### Calculated surface energy and mean nearest-neighbour distance in films that contain titanium

This table covers 10 films that contain titanium. For each crystal it gives surface energy and mean nearest-neighbour distance, as calculated with PET-OMat-S in UPET 0.3.1.

| crystal | crystal structure | film | surface energy (J/m²) | mean nearest-neighbour distance (Å) |
|---|---|---|---|---|
| HfTiO4(100) | P-42_1m | 9.5 Å | 0.847 | 1.898 |
| ZrTiO4(010) | P2_12_12 | 10.3 Å | 0.972 | 1.906 |
| TiNiGe2(100) | Pmn2_1 | 3.9 Å | 1.040 | 2.441 |
| TiAl4(001) | Immm | 7.0 Å | 1.433 | 2.810 |
| Ti3Ag(111) | Cu3Au type | 9.5 Å | 1.582 | 2.824 |
| HfTi(100) | C2 | 14.4 Å | 1.825 | 2.862 |
| TiMo(110) | CsCl type | 6.6 Å | 1.930 | 2.675 |
| TiCoNi2Si2(010) | Pmc2_1 | 6.8 Å | 2.093 | 2.329 |
| Ti8CN3(100) | Cmmm | 7.0 Å | 2.126 | 2.056 |
| TiTaC2(11-20) | R-3m | 7.7 Å | 3.271 | 2.128 |

The mean nearest-neighbour distance is largest for HfTi(100) (2.862 Å). It is smallest for HfTiO4(100) (1.898 Å). In this table the surface energy and the mean nearest-neighbour distance show no clear relation.